## Results for crystals of space group P2_1: volume per atom, formation energy and maximum atomic spin moment

VASP calculations at the PBE+U level provide the volume per atom, formation energy and maximum atomic spin moment listed here for 9 crystals of space group P2_1.

| crystal | volume per atom (Å³) | formation energy (eV/atom) | max. spin moment of an atom (μB) |
|---|---|---|---|
| KGdGeS4 | 26.72 | -1.53 | 6.9 |
| RbNiSO4 | 16.93 | -1.70 | 1.0 |
| Ba2CrFeF9 | 15.76 | -3.51 | 3.8 |
| Ba2GaFeF9 | 15.60 | -3.47 | 3.8 |
| LiFeP2O7 | 12.20 | -2.54 | 4.4 |
| LiCrP2O7 | 12.01 | -2.69 | 2.9 |
| Mn3FeSi2O8 | 11.87 | -2.52 | 4.6 |
| V2Cr3O8 | 11.45 | -2.33 | 3.0 |
| MgCr3NiO8 | 10.71 | -2.06 | 2.2 |

The highest formation energy in the table belongs to KGdGeS4 (-1.53 eV/atom), the lowest to Ba2CrFeF9 (-3.51 eV/atom). There is no clear link between volume per atom and formation energy among these crystals. Of the crystals in the table, 4 contain iron. Their mean formation energy is -3.01 eV/atom, while the remaining ones average -2.06 eV/atom.